# Table of crystals that contain sulfur with effective electron mass, density, volume per atom and band gap

Below are 8 crystals that contain sulfur. The columns give their effective electron mass, density, volume per atom and band gap. These values come from PBEsol calculations in GPAW.

| crystal | structure | electron mass (mₑ) | density (g/cm³) | volume per atom (Å³) | band gap (eV) |
|---|---|---|---|---|---|
| RbCuS2 | Cmcm | 0.73 | 2.84 | 31.2 | 0.8 |
| ZnCd4S5 | Cm | 0.12 | 4.79 | 23.4 | 1.1 |
| MgAl2Se2S2 | I4_1md | 0.37 | 3.50 | 20.3 | 1.7 |
| Al8C4S3O | R3m | 0.32 | 2.63 | 14.9 | 0.3 |
| K2BaS2 | P-3m1 | 0.32 | 2.93 | 31.7 | 2.7 |
| BiSbS3 | C2 | 0.29 | 5.84 | 24.3 | 0.7 |
| MgZnPbS3 | P3m1 | 0.28 | 5.62 | 19.4 | 0.6 |
| Ti3SnS8 | P-4 | 1.68 | 2.90 | 24.7 | 1.3 |

BiSbS3 has the highest density in the table, at 5.84 g/cm³. Al8C4S3O has the lowest, at 2.63 g/cm³. The density mostly falls as the effective electron mass grows. A few crystals may break this pattern. BiSbS3 and ZnCd4S5 go against this tendency. BiSbS3 has the larger effective electron mass, 0.29 mₑ against 0.12 mₑ. Yet its density is higher, 5.84 g/cm³ against 4.79 g/cm³.